Calculations with PBE in CP2K 2026.2 were carried out for 17 films that contain arsenic, and the resulting surface energy and electron affinity are collected in the table.

| crystal | crystal structure | film | surface energy (J/m²) | electron affinity (eV) |
|---|---|---|---|---|
| Mg2As2O7(110) | C2/m | 10.3 Å | 0.489 | 4.658 |
| Al3As2N(100) | I-4m2 | 3.8 Å | 0.539 | 3.739 |
| AlGa4As5(010) | Cm | 4.1 Å | 0.470 | 3.518 |
| GaInAsP(11-20) | P3m1 | 4.1 Å | 0.337 | 3.672 |
| In3Sb2As(010) | Imm2 | 6.8 Å | 0.389 | 4.292 |
| AlGaAsN(11-20) | P3m1 | 5.3 Å | 0.295 | 4.210 |
| ZnSnAsP(010) | Cc | 12.3 Å | 0.590 | 4.384 |
| KSn2AsBr2(11-20) | P-6m2 | 6.3 Å | 0.266 | 4.252 |
| TiAlPdAs(100) | Pmn2_1 | 3.6 Å | 1.140 | 4.200 |
| GaAlAs2(11-20) | R3m | 8.1 Å | 0.630 | 4.066 |
| BiAsO4(001) | I4_1/a | 11.9 Å | 0.454 | 5.151 |
| Ga2SbAs(11-20) | R3m | 6.4 Å | 0.473 | 4.591 |
| Nb2AsP(010) | Pc | 14.5 Å | 1.837 | 4.081 |
| GaAuAsP(11-20) | R3m | 5.8 Å | 0.410 | 4.780 |
| AlAs(110) | zinc blende | 6.1 Å | 0.770 | 5.070 |
| AlIn4As5(010) | Cm | 4.3 Å | 0.391 | 3.618 |
| AlIn2As3(11-20) | P3m1 | 4.3 Å | 0.396 | 3.616 |

Within this table, electron affinity cannot be predicted from surface energy in any evident way. AlGa4As5(010) and Ga2SbAs(11-20) have almost the same surface energy (0.470 J/m² and 0.473 J/m²), but clearly differ in electron affinity (3.518 eV and 4.591 eV).